Calculations with PET-MAD-S 1.6+D3(BJ) in UPET 0.3.1 gave the formation energy, elastic constant C13, bulk modulus and mean nearest-neighbour distance shown here for 14 crystals that contain calcium.

| crystal | formation energy (eV/atom) | C13 (GPa) | bulk modulus (GPa) | mean nearest-neighbour distance (Å) |
|---|---|---|---|---|
| CaMoN2 (P6_3/mmc) | -1.1796 | 87 | 223.22 | 2.19 |
| CaPbF4 (R-3m) | -3.4324 | 60 | 79.28 | 2.39 |
| CaHfS3 (R32) | -2.0892 | 57 | 76.48 | 2.58 |
| CaZrS3 (R32) | -2.0857 | 55 | 72.38 | 2.60 |
| Rb2CaZnF6 (P4/mmm) | -3.3157 | 36 | 64.77 | 2.24 |
| SrCa2SbN (P4/mmm) | -1.2917 | 21 | 59.55 | 2.65 |
| BaSrCa2N2Cl2 (R3m) | -1.7982 | 30 | 54.81 | 2.64 |
| Ca4CI4 (I4/mmm) | -1.2985 | 30 | 39.39 | 2.93 |
| Ca2H2BrCl (P4mm) | -1.7244 | 27 | 34.68 | 2.51 |
| CsRb4Ca2As3 (I4/mmm) | -0.7445 | 11 | 22.60 | 3.37 |
| Cs5Ca2As3 (I4/mmm) | -0.7364 | 11 | 22.02 | 3.45 |
| Cs4RbCa2As3 (I4/mmm) | -0.7319 | 10 | 21.41 | 3.44 |
| Ca2BrCl3 (P3m1) | -2.7176 | 9 | 18.09 | 2.77 |
| CaPb3I8 (P-3m1) | -1.2824 | 8 | 12.89 | 3.18 |

The table shows a tendency for the bulk modulus to be higher in crystals whose elastic constant C13 is higher. An exception is Ca4CI4: its elastic constant C13 is higher than that of SrCa2SbN (30 GPa against 21 GPa), but its bulk modulus is lower (39.39 GPa against 59.55 GPa). The highest elastic constant C13 in the table belongs to CaMoN2 (87 GPa), the lowest elastic constant C13 to CaPb3I8 (8 GPa). Among the 3 crystals that contain arsenic, the elastic constant C13 averages 11 GPa. The other crystals average 38 GPa.